For 16 crystals that contain lead I have put together the shear modulus and bulk modulus below. None of these numbers are measured. They come from PET-OMAD-S calculations run in UPET 0.3.1.

| crystal | structure | shear modulus (GPa) | bulk modulus (GPa) |
|---|---|---|---|
| LuPd2Pb | Heusler | 24 | 105.7 |
| GaCu6Pb | Pmm2 | 35 | 105.4 |
| MgSnPb4Se2S4 | Pm | 25 | 52.6 |
| Pb2SeS | C2/m | 24 | 50.1 |
| Pb5Se3S2 | C2/m | 24 | 49.4 |
| Zn2SnPbSb2As2 | P1 | 19 | 47.5 |
| SnPbSe2 | P4/mmm | 22 | 46.9 |
| Pb4Te2SeS | P4/mmm | 22 | 46.4 |
| SrYPb6 | Fm-3m | 17 | 45.6 |
| Zn2Pb6Se5S3 | Pm | 19 | 43.9 |
| Zn3PbTeSe2S | Pm | 18 | 40.2 |
| Sn5Pb5Te4S6 | Cm | 17 | 37.6 |
| Sn2Pb2TeSeS2 | Pm | 16 | 37.0 |
| LiPb | CsCl type | 13 | 33.7 |
| Ba3PbTe4 | Pm-3m | 16 | 31.7 |
| Li3GaPbTe4 | P-43m | 7 | 31.1 |

The shear modulus and the bulk modulus mostly move together in this table, with a higher shear modulus usually meaning a higher bulk modulus. Compare MgSnPb4Se2S4 with LuPd2Pb: the shear modulus is 25 GPa for MgSnPb4Se2S4 and 24 GPa for LuPd2Pb, so MgSnPb4Se2S4 has the higher shear modulus. Even so, its bulk modulus of 52.6 GPa is lower than the 105.7 GPa of LuPd2Pb. The same kind of exception shows up for Pb4Te2SeS and Zn2SnPbSb2As2. Going by shear modulus, Pb4Te2SeS is ahead with 22 GPa to 19 GPa, and still its bulk modulus of 46.4 GPa is lower than the 47.5 GPa we get for Zn2SnPbSb2As2. Among the 6 crystals that contain tellurium, the bulk modulus averages 37.3 GPa, while the other crystals average 58.1 GPa.